Values of density and volume per atom for 12 crystals of space group P4/nmm that contain nitrogen are given below. They were calculated with VASP at the PBE level. Mean atomic mass comes from the chemical formula, not from the calculations.

```
crystal  density (g/cm³)  mean atomic mass (u)  volume per atom (Å³)
MgInN                4.9                 51.04                  17.1
LiAgN                6.0                 42.94                  11.9
ZrTaN               10.8                 95.39                  14.6
ZrTiN                6.0                 51.03                  14.2
KZrN                 2.7                 48.11                  29.8
InPbN                8.5                112.01                  21.9
Nb5N                 8.5                 79.76                  15.6
AlN                  2.0                 20.49                  16.9
ZrZnN                7.0                 56.87                  13.5
Mg3ZrN               3.2                 35.63                  18.3
ReSbN               10.6                107.33                  16.9
ScAlN2               4.1                 24.99                  10.2
```

Of all crystals listed, KZrN has the largest volume per atom (29.8 Å³) and ScAlN2 the smallest (10.2 Å³). The mean atomic mass does not follow the volume per atom in any clear way in these data. MgInN and ReSbN are close in volume per atom (17.1 Å³, 16.9 Å³) but not in mean atomic mass (51.04 u, 107.33 u).